Crystals that contain rubidium: band gaps

The following table contains the band gaps of 7 crystals that contain rubidium. None of the values are measured. They were obtained from calculations with PBE+D3 in VASP 6.6.1. Structural relaxation was done separately, with PBEsol, before the properties were calculated. The column for mean atomic mass comes from the chemical formula alone and not from the calculations.

```
crystal             band gap (eV)  mean atomic mass (u)
Rb2Zn3GeAs4 (C222)           0.00                    74
CsRbBi2F8 (P2/m)             4.67                    66
RbTlO (P4/nmm)               0.75                   102
Rb4HCl3 (P4/mmm)             3.28                    56
RbKBi2F8 (P2/m)              4.72                    58
Rb2CuBiF6 (P4/mmm)           0.00                    56
RbKBrF (Pmmm)                4.59                    56
```

The 4 crystals that contain fluorine have a mean band gap of 3.50 eV, compared with 1.34 eV for the others. Sorting the crystals by band gap reveals no consistent pattern in their mean atomic mass.